Calculated band gaps of crystals of space group C2/m

8 crystals of space group C2/m listed. Their band gaps were calculated with PBE, run in Quantum ESPRESSO. Crystal structures: relaxed with PBEsol first. The values here were calculated on those. Not computed: mean atomic mass. It is fixed by the formula. Expect the PBE band gaps to be smaller than measured ones, as they usually are.

| crystal | band gap (eV) | mean atomic mass (u) |
|---|---|---|
| MgSiO3 | 4.69 | 20 |
| Sc3Ga2N5 | 1.15 | 34 |
| HfTi3O8 | 1.99 | 38 |
| Y5ScTa2O14 | 3.50 | 49 |
| Zn13Fe | 0.00 | 65 |
| ZrW5N6 | 0.00 | 91 |
| Li3In2Bi2 | 0.00 | 95 |
| TiPt2Te2Se4 | 0.00 | 112 |

Split the table. The 3 crystals that contain oxygen have a mean band gap of 3.39 eV. The remaining ones have 0.23 eV. Trend: larger band gap, lower mean atomic mass. It holds for most rows, not all. Y5ScTa2O14 is an exception with respect to Sc3Ga2N5. Its band gap is larger (3.50 eV against 1.15 eV), but its mean atomic mass is higher (49 u against 34 u).